The density of states near the Fermi level and mean nearest-neighbour distance shown in the table for 15 crystals that contain hafnium are not measured but computed, using r2SCAN as implemented in VASP. While the other values are calculated, the mean atomic mass simply follows from the chemical formula of each crystal.

| crystal | structure | DOS within 0.2 eV of the Fermi level (states/eV per atom) | mean nearest-neighbour distance (Å) | mean atomic mass (u) |
|---|---|---|---|---|
| Hf2SiGe3 | C2 | 0.30 | 2.684 | 100.49 |
| HfGe | rock salt | 0.22 | 2.707 | 125.56 |
| HfTi2CN2 | Immm | 0.32 | 2.173 | 52.37 |
| HfTi5Si4 | P4/m | 0.73 | 2.527 | 53.02 |
| HfAl | P4/mmm | 0.65 | 2.962 | 102.74 |
| ZrHfMoN3 | I4mm | 0.45 | 2.181 | 67.95 |
| Zr3HfN4 | C2/m | 0.31 | 2.255 | 63.52 |
| HfSn2 | P6_222 | 0.38 | 2.995 | 138.64 |
| HfCoNiSi2 | I-4m2 | 0.72 | 2.361 | 70.46 |
| Hf2GeC | Imm2 | 0.66 | 2.337 | 110.41 |
| Hf4NbC3N2 | Imm2 | 0.25 | 2.250 | 87.09 |
| HfAlPd2 | Heusler | 0.55 | 2.762 | 104.58 |
| HfAg | P4/nmm | 0.52 | 2.877 | 143.18 |
| HfCoNiSi2 | Cccm | 0.52 | 2.351 | 70.46 |
| BaSrHfNbO6 | F-43m | 0.23 | 2.208 | 59.23 |

- Of all the crystals in the table, HfSn2 has the largest mean nearest-neighbour distance, at 2.995 Å, whereas HfTi2CN2 has the smallest mean nearest-neighbour distance, at 2.173 Å.
- Crystals with a higher mean atomic mass tend to have a larger mean nearest-neighbour distance as well, although this is a tendency rather than a strict rule.
- Hf4NbC3N2 and HfTi5Si4 run against this tendency. Hf4NbC3N2 has the higher mean atomic mass (87.09 u against 53.02 u), while its mean nearest-neighbour distance of 2.250 Å is smaller than the 2.527 Å of HfTi5Si4.